Here are 11 films with (001) faces, each with its surface energy and mean nearest-neighbour distance as calculated by LDA. The calculations were run in CP2K 2026.2.

```
crystal         crystal structure    film  surface energy (J/m²)  mean nearest-neighbour distance (Å)
TiO2(001)                I4_1/amd   4.9 Å                    1.4                                 1.90
CdO(001)                rock salt  18.8 Å                    0.9                                 2.33
LaAs2(001)                 P2_1/c   5.1 Å                    1.1                                 2.65
Ti2C(001)                   Fd-3m   8.6 Å                    2.4                                 2.05
CoSi(001)                   P2_13   6.6 Å                    2.4                                 2.26
InN(001)                rock salt  18.6 Å                    1.0                                 2.30
PbS(001)                rock salt  14.6 Å                    0.4                                 2.78
Ni3Sn2Sb2(001)               C2/m   5.1 Å                    0.9                                 2.48
CoGe(001)                   P2_13   9.3 Å                    1.7                                 2.31
Mo2C(001)                    Pbcn  10.4 Å                    3.8                                 2.06
TiSi2(001)                   Fddd   4.3 Å                    2.2                                 2.45
```

On the whole, the surface energy and the mean nearest-neighbour distance move in opposite directions: where the surface energy is higher, the mean nearest-neighbour distance is usually smaller. The tendency does not hold everywhere. Compared with TiO2(001), CoSi(001) has a higher surface energy (2.4 J/m² against 1.4 J/m²) but a larger mean nearest-neighbour distance (2.26 Å against 1.90 Å). The highest surface energy belongs to Mo2C(001) (3.8 J/m²), while PbS(001) has the lowest (0.4 J/m²).